Crystals of space group Pm that contain phosphorus: shear modulus and bulk modulus

For 16 crystals of space group Pm that contain phosphorus I have computed the shear modulus and bulk modulus with PET-OMAD-S, using UPET. The results are collected in the table below.

```
crystal        shear modulus (GPa)  bulk modulus (GPa)
B12Bi2SbAs3P6                95.76              135.76
TaNb3BiAsP2                  75.13              161.15
Al2GaBP2N2                   73.82              137.98
TaNbP2                       54.58              163.86
Ga7BP8                       53.07               86.83
Al6AsP5                      41.24               79.94
Al5GaAs2P4                   40.22               76.70
AlIn5B2P8                    37.97               77.48
Ga3InAs2P2                   36.18               68.14
Al2Ga6Sb2AsP5                36.12               67.96
Ga5InAs4P2                   36.05               65.89
Al10Sb3As2P5                 34.00               68.15
AlGa2In5P8                   33.09               69.33
ScAlGaBP4                    32.66               77.18
AlGaIn6P8                    32.62               68.60
Al2In4SbP5                   29.54               64.35
```

The highest bulk modulus in the table belongs to TaNbP2 and the lowest to Al2In4SbP5. By and large, shear modulus and bulk modulus move in the same direction in this table. A counterexample: Ga3InAs2P2 (shear modulus 36.18 GPa, bulk modulus 68.14 GPa) and ScAlGaBP4 (shear modulus 32.66 GPa, bulk modulus 77.18 GPa). The shear modulus of Ga3InAs2P2 is higher, yet its bulk modulus is lower. I have separated the 6 crystals that contain indium from the rest. Their mean bulk modulus is 68.97 GPa, against 105.55 GPa for the others.